### Computed density and volume per atom for elemental crystals

For 21 elemental crystals, we calculate the density and volume per atom with PBE, running the calculations in VASP, and collect the results in the table below.

| crystal | density (g/cm³) | volume per atom (Å³) |
|---|---|---|
| Mo (Cmce) | 8.66 | 18.4 |
| Mg (Cmcm) | 1.75 | 23.0 |
| P (Pccn) | 2.94 | 17.5 |
| Sn (P2_13) | 6.99 | 28.2 |
| Hg (P-1) | 10.76 | 31.0 |
| Hg (Cmmm) | 8.50 | 39.2 |
| Re (P6_3mc) | 17.60 | 17.6 |
| V (Ia-3d) | 5.43 | 15.6 |
| Cl (P4/mmm) | 1.91 | 30.8 |
| Mn (Pm-3m) | 7.65 | 11.9 |
| Sb (R32) | 5.92 | 34.2 |
| Mg (Pm-3n) | 1.73 | 23.4 |
| Ag (P2_1/m) | 10.06 | 17.8 |
| Be (P-3) | 1.89 | 7.9 |
| Al (P6_222) | 2.15 | 20.9 |
| Nb (I4_1/amd) | 8.05 | 19.2 |
| Cu (R-3c) | 8.48 | 12.4 |
| Al (Fm-3m) | 2.26 | 19.8 |
| H (P6_3/mmc) | 0.10 | 16.1 |
| P (P-4m2) | 1.92 | 26.8 |
| Ru (P4/mmm) | 10.61 | 15.8 |

This set of crystals reveals no clear connection between the density and the volume per atom. A crystal's density equals its mean atomic mass over its volume per atom. If the mass is in u and the volume in Å³, a factor of 1.6605 converts the result to g/cm³.